Results on minimum direct gap and effective electron mass for crystals of space group P2 that contain oxygen

So far, 9 crystals of space group P2 that contain oxygen have been calculated with LAK in VASP 6.6.1, and their minimum direct gap and effective electron mass are listed in the table. The crystal structures used here had been relaxed beforehand with r2SCAN. The mean atomic mass is not a calculated result but follows from the formula.

```
crystal     minimum direct gap (eV)  mean atomic mass (u)  electron mass (mₑ)
Lu2TaNbO8                       4.2                    63               4.030
LaLuTaNbO8                      4.3                    60               2.876
La2TaNbO8                       4.3                    57               2.391
Y2TaNbO8                        4.4                    48               3.462
YScTaNbO8                       4.5                    45               2.190
Sc2TaNbO8                       4.3                    41               2.194
HfSi2SnO8                       4.6                    40               0.474
ZrHfSi2O8                       4.8                    38               1.641
HfSi2GeO8                       4.7                    36               0.525
```

In general, the mean atomic mass is higher where the effective electron mass is larger, with some exceptions. For Y2TaNbO8 and LaLuTaNbO8, things go the other way: Y2TaNbO8 leads in effective electron mass with 3.462 mₑ against 2.876 mₑ, but its mean atomic mass is lower, at 48 u compared with 60 u. Going down the group in Sc2TaNbO8 2.194 mₑ, Y2TaNbO8 3.462 mₑ, La2TaNbO8 2.391 mₑ, the effective electron mass does not change in one direction only.